Using SIESTA 5.4.2 at the PBEsol+D3(BJ) level, we computed the effective electron masses of 7 crystals that contain silicon. The table collects these results. The structures used here were not relaxed with the same method: they had been relaxed with HSE06 beforehand. Unlike the other values, the mean atomic mass needs no calculation beyond the formula.

```
crystal     structure  mean atomic mass (u)  electron mass (mₑ)
CdCu2SiTe4       Ama2                  97.2               0.077
Li2HgSiSe4       Ama2                  69.8               0.132
Li2HgSiSe4       Aem2                  69.8               0.219
Si3Sn3N8           Pm                  39.5               0.321
SiC              P3m1                  20.0               0.345
SnSiO4         P4_122                  35.1               0.585
SnSiO4            R3m                  35.1               0.649
```

Of the crystals in the table, SnSiO4 (R3m) has the largest effective electron mass, 0.649 mₑ, and CdCu2SiTe4 has the smallest, 0.077 mₑ. In most cases, the crystal with the higher mean atomic mass has the smaller effective electron mass.

The tendency does not hold for SnSiO4 (R3m) and SiC. The mean atomic mass of SnSiO4 (R3m) is higher, 35.1 u against 20.0 u, but its effective electron mass, 0.649 mₑ, is larger than that of SiC, 0.345 mₑ. The 3 crystals that contain tin have a mean effective electron mass of 0.518 mₑ, the others one of 0.193 mₑ.